Calculations with vdW-DF-cx in SIESTA 5.4.2 provided the density, lattice parameter a, maximum zone-centre phonon frequency without LO shift and bulk modulus of 6 crystals with the zinc-blende structure, which are listed in the table below.

\begin{tabular}{lrrrr}
\hline
crystal & density (g/cm³) & a (Å) & max. phonon at Γ, no LO shift (cm⁻¹) & bulk modulus (GPa) \\
\hline
GeSn & 5.4 & 6.1876 & 232.8 & 52 \\
GaSb & 5.4 & 6.1859 & 223.9 & 49 \\
InAs & 5.4 & 6.1510 & 210.2 & 54 \\
GaAs & 5.1 & 5.7379 & 262.1 & 66 \\
SiGe & 3.8 & 5.5994 & 407.6 & 74 \\
SiC & 3.1 & 4.3899 & 803.1 & 217 \\
\hline
\end{tabular}

The density and the lattice parameter a tend to rise together: where the density is higher, the lattice parameter a is mostly larger too.